## Calculated elastic constant C12, elastic constant C13, longitudinal speed of sound and mean nearest-neighbour distance: crystals of two elements

Here we have 8 crystals of two elements, and for each one the table lists the elastic constant C12, elastic constant C13, longitudinal speed of sound and mean nearest-neighbour distance, all calculated with PET-OMat-S in UPET.

| crystal | structure | C12 (GPa) | C13 (GPa) | longitudinal speed of sound (km/s) | mean nearest-neighbour distance (Å) |
|---|---|---|---|---|---|
| AlSb | wurtzite | 31.9 | 21.60 | 4.55 | 2.70 |
| ZrTe | NiAs type | 42.6 | 87.11 | 4.86 | 2.94 |
| LiAg2 | CdI2 type | 49.1 | 32.18 | 3.35 | 2.77 |
| In3Fe | P4_2/mnm | 51.5 | 59.99 | 4.07 | 2.63 |
| Zr10Ge7 | P-31m | 76.9 | 60.99 | 5.37 | 2.75 |
| FeSe | NiAs type | 99.8 | 79.15 | 4.38 | 2.56 |
| HfAu3 | R-3m | 130.3 | 117.09 | 3.22 | 2.86 |
| Ni3Pd | P-6m2 | 151.6 | 126.29 | 5.31 | 2.50 |

Nothing in the table has an elastic constant C13 above that of Ni3Pd, 126.29 GPa, or below that of AlSb, 21.60 GPa. On the whole, elastic constant C12 and elastic constant C13 go up together, in the sense that crystals whose elastic constant C12 is higher mostly have a higher elastic constant C13. One exception is In3Fe against ZrTe: In3Fe has the higher elastic constant C12 (51.5 GPa against 42.6 GPa), yet its elastic constant C13 is lower, 59.99 GPa against 87.11 GPa.